Crystals of two elements compared by bulk modulus and band gap

Calculations with B3LYP in the unnamed plane-wave code supplied the bulk modulus and band gap shown for the 13 crystals of two elements in this table. Mean atomic masses are listed for reference. They follow from the formulas rather than from the calculations.

```
crystal,bulk modulus (GPa),mean atomic mass (u),band gap (eV)
Be2C (antifluorite),208,10.01,2.73
Li2S (antifluorite),41,15.31,4.94
Na2S (antifluorite),29,26.01,3.92
Li2Se (antifluorite),34,30.95,4.44
K2S (antifluorite),18,36.75,3.56
SrF2 (fluorite),68,41.87,9.23
Na2Te (antifluorite),19,57.86,3.23
InN (zinc blende),130,64.41,0.67
LiI (rock salt),18,66.92,5.79
Rb2S (antifluorite),16,67.67,3.35
K2Te (antifluorite),13,68.60,3.22
HgF2 (fluorite),94,79.53,3.08
PbF2 (fluorite),68,81.73,6.15
```

- The largest band gap in the set belongs to SrF2 (9.23 eV), and the smallest belongs to InN (0.67 eV).
- Whatever the bulk modulus, the band gap varies without any evident dependence on it in this set.
- Separating out the 3 crystals that contain fluorine gives a mean band gap of 6.15 eV for that group and 3.58 eV for the remainder.